Formation energy, density, minimum optical phonon frequency and volume per atom for a set of crystals that contain zirconium

So far, 12 crystals that contain zirconium have been calculated with MACE-MPA-0 in MACE, and their formation energy, density, minimum optical phonon frequency and volume per atom are listed in the table.

```
crystal	structure	formation energy (eV/atom)	density (g/cm³)	min. optical phonon at Γ (cm⁻¹)	volume per atom (Å³)
Zr2HfTa3N6	Pmm2	-1.3492	11.90	-111.43	11.5
Sr2ZrRuO6	Pmm2	-2.6151	5.58	-79.23	13.8
ZrTa2NbO8	P-4m2	-2.7678	8.48	-129.43	11.0
ZrSnO3	P4mm	-2.5353	5.63	-93.85	15.2
ZrTaSi2	Pm	-0.6886	8.32	69.25	16.4
ScZr3Al12	P4mm	-0.4595	3.87	76.73	17.2
Ba3Zr2TiO9	P4/mmm	-3.3144	5.92	-316.12	14.7
Sr3ZrTi2O9	P4/mmm	-3.2916	5.00	-212.52	13.2
Mg2ZrO4	Imma	-3.0664	3.96	73.27	12.2
Zr2HfTiSe8	P-4m2	-0.9612	6.11	-62.12	23.6
Zr2Co3Os	R-3m	-0.3391	10.38	80.38	14.7
Zr2HfGeSe8	Pmm2	-0.9331	4.86	-75.27	30.3
```

For minimum optical phonon frequency, the range runs from -316.12 cm⁻¹ for Ba3Zr2TiO9 up to 80.38 cm⁻¹ for Zr2Co3Os. Looking across the table, minimum optical phonon frequency and formation energy tend to rise together, although the trend is not strict.

For Mg2ZrO4 and Zr2HfTa3N6, things go the other way: Mg2ZrO4 leads in minimum optical phonon frequency with 73.27 cm⁻¹ against -111.43 cm⁻¹, but its formation energy is lower, at -3.0664 eV/atom compared with -1.3492 eV/atom. Averaged over the 3 crystals that contain titanium, the minimum optical phonon frequency is -196.92 cm⁻¹, compared with -21.06 cm⁻¹ for all others.

As a reminder for reading the phonon table: a negative entry marks an imaginary frequency, which shows that the structure is not stable in this form.